We calculated the mean nearest-neighbour distance, density and band gap of 11 crystals of space group Cc with r2SCAN, using GPAW, and collect the results in the table below.

```
crystal   mean nearest-neighbour distance (Å)  density (g/cm³)  band gap (eV)
SnSeS                                    2.45             4.17            1.9
BaPCl                                    2.57             3.59            1.0
SiC3                                     1.65             3.58            1.7
GaIn2Sb3                                 2.71             5.63            0.2
ZrTi3Si4                                 2.49             4.63            0.0
Na3BSe2S                                 2.31             2.83            2.6
Cu2SnTe3                                 2.61             6.07            0.0
AlIn2N3                                  1.98             6.07            1.1
GeSn3                                    2.67             6.14            0.0
Si3Ge4Sn                                 2.42             4.45            0.3
Ge3Sn                                    2.51             5.93            0.0
```

For the majority of entries, a crystal whose band gap is larger than that of another has a lower density. Comparing AlIn2N3 and ZrTi3Si4 shows a deviation from this behaviour, since AlIn2N3 combines a larger band gap (1.1 eV against 0.0 eV) with a density that is higher (6.07 g/cm³ against 4.63 g/cm³). Averaged over the 3 crystals that contain germanium, the band gap is 0.1 eV, against 1.1 eV for the others.